Point defects in crystals that contain niobium: change in volume per atom and density of states near the Fermi level

The workflow computed change in volume per atom and density of states near the Fermi level for 16 point defects in crystals that contain niobium. It used r2SCAN as the method and the unnamed code as the program. The results are collected in the following table.

| crystal | crystal structure | defect | change in volume (%) | DOS within 0.4 eV of the Fermi level (states/eV per atom) |
|---|---|---|---|---|
| Ta2NbC3 | P-3m1 | Ti-doped, cell of 24 atoms | −0.756 | 0.315 |
| Nb3Ir | Pm-3n | Co-doped, cell of 32 atoms | −0.589 | 0.724 |
| TaNb4N5 | P-6m2 | Ti-doped, cell of 40 atoms | −0.496 | 0.198 |
| NbAl6W | P4/mmm | 4.17% Zn | −0.268 | 0.312 |
| Li4TiNb3 | R-3m | Mn-doped, −1% biaxial strain in the (111) plane, cell of 32 atoms | −0.097 | 0.566 |
| Hf2Nb3WN6 | P3m1 | 8.33% Ta | −0.021 | 0.295 |
| NbC | rock salt | Sc-doped, cell of 32 atoms | 0.369 | 0.350 |
| Nb4N5 | I4/m | C-doped, cell of 36 atoms | 0.409 | 0.216 |
| Nb4WMo3 | P4/mmm | Ta-doped, cell of 32 atoms | 0.434 | 0.739 |
| TiTaNb2C4 | P2/m | Sc-doped, cell of 32 atoms | 0.484 | 0.308 |
| Nb4C3 | R-3m | B-doped, cell of 28 atoms | 0.530 | 0.371 |
| NbAl3 | I4/mmm | Cd-doped, cell of 36 atoms | 0.992 | 0.208 |
| Hf2TaNbC4 | C2/m | 12.5% Y | 1.419 | 0.270 |
| Ti3NbAl2N2 | P3m1 | Sn-doped, cell of 32 atoms | 1.884 | 0.408 |
| Nb2CN | R-3m | Sb-doped, cell of 28 atoms | 1.890 | 0.312 |
| TiNbCN | R3m | 25% Cl | 6.690 | 0.409 |

The change in volume per atom does not follow the density of states near the Fermi level in any clear way here. Compare Sn-doped Ti3NbAl2N2 with TiNbCN with 25% Cl. Their density of states near the Fermi level values, 0.408 states/eV per atom and 0.409 states/eV per atom, are nearly the same. Their change in volume per atom values, 1.884 % and 6.690 %, are clearly different. The density of states near the Fermi level ranges from 0.198 states/eV per atom for Ti-doped TaNb4N5 to 0.739 states/eV per atom for Ta-doped Nb4WMo3.